Below are 9 point defects in crystals that contain chlorine. For each, defect formation energy, outward shift of the neighbours, maximum atomic spin moment and maximum shift of a host atom were calculated with PBE, using GPAW 26.7.0.

```
crystal    crystal structure                                               defect  defect formation energy (eV)  mean outward shift of neighbours (Å)  max. spin moment of an atom (μB)  max. shift of a host atom (Å)
Li5CuCl6                P3m1           Li vacancy (site 3 of 5), cell of 35 atoms                         3.200                                  0.17                              0.24                           0.88
NaAgCl2                 P2/m           Ag vacancy (site 2 of 2), cell of 23 atoms                         0.753                                  0.09                              0.23                           0.35
CdSnCl6                    –           Cl-on-Sn antisite, sheet, cell of 32 atoms                         7.795                                  0.03                              0.16                           0.26
Li2ReCl6                   –           Re-on-Li antisite, sheet, cell of 36 atoms                         5.716                                 -0.13                              2.20                           0.21
BaCl2                   Pnma          Cl vacancy (12-fold site), cell of 23 atoms                         0.359                                 -0.07                              0.02                           0.16
NaLiBrCl                 R3m                         Br vacancy, cell of 27 atoms                         4.028                                 -0.02                              0.02                           0.15
CsRbZrCl6              F-43m                         Rb vacancy, cell of 35 atoms                         5.237                                  0.09                              0.02                           0.10
CsK3Cl4                Pm-3m           Cl vacancy (next to 6 K), cell of 31 atoms                         4.438                                  0.08                              0.01                           0.08
K2NaCl3                P-3m1  Cl vacancy (next to 3 K and 3 Na), cell of 23 atoms                         4.462                                  0.03                              0.01                           0.06
```

Here the defect formation energy says little about the maximum shift of a host atom. No clear trend is seen. The defect formation energy is highest for the Cl-on-Sn antisite in CdSnCl6 (7.795 eV) and lowest for the Cl vacancy in BaCl2 (0.359 eV). Conditions: neutral defects, with atoms exchanged with the pure elements.